Calculated minimum direct gaps of crystals of space group I4/m

Calculations with mBJ, performed in VASP 6.6.1, provide the minimum direct gaps of 7 crystals of space group I4/m, which are shown in the table. Structural relaxation was done separately, with PBEsol, before the properties were calculated. While the other quantities were calculated, the mean atomic mass is obtained simply from the formula.

| crystal | mean atomic mass (u) | minimum direct gap (eV) |
|---|---|---|
| HfGe2SnO6 | 53.85 | 2.68 |
| Mg2HfSnO6 | 44.18 | 4.52 |
| Sr2ZrSnO6 | 48.12 | 5.30 |
| HfTiPb2O6 | 73.68 | 3.09 |
| Sr2ZrTiO6 | 41.03 | 3.69 |
| HfSnPb2O6 | 80.76 | 3.53 |
| Pb5TeS4 | 129.18 | 0.87 |

The values of minimum direct gap span the interval between Pb5TeS4, at 0.87 eV, and Sr2ZrSnO6, at 5.30 eV. Crystals with a larger minimum direct gap tend to have a lower mean atomic mass, although the relation is not strict.

A case that does not fit is that of Sr2ZrSnO6 and Sr2ZrTiO6. The minimum direct gap is 5.30 eV for Sr2ZrSnO6 and 3.69 eV for Sr2ZrTiO6, and the mean atomic mass is 48.12 u and 41.03 u, so the crystal with the larger minimum direct gap here has the higher mean atomic mass. Another case that runs against the tendency involves HfSnPb2O6 and HfGe2SnO6. The minimum direct gap is larger for HfSnPb2O6, at 3.53 eV, than for HfGe2SnO6, at 2.68 eV, whereas the mean atomic mass is higher for HfSnPb2O6 (80.76 u) than for HfGe2SnO6 (53.85 u).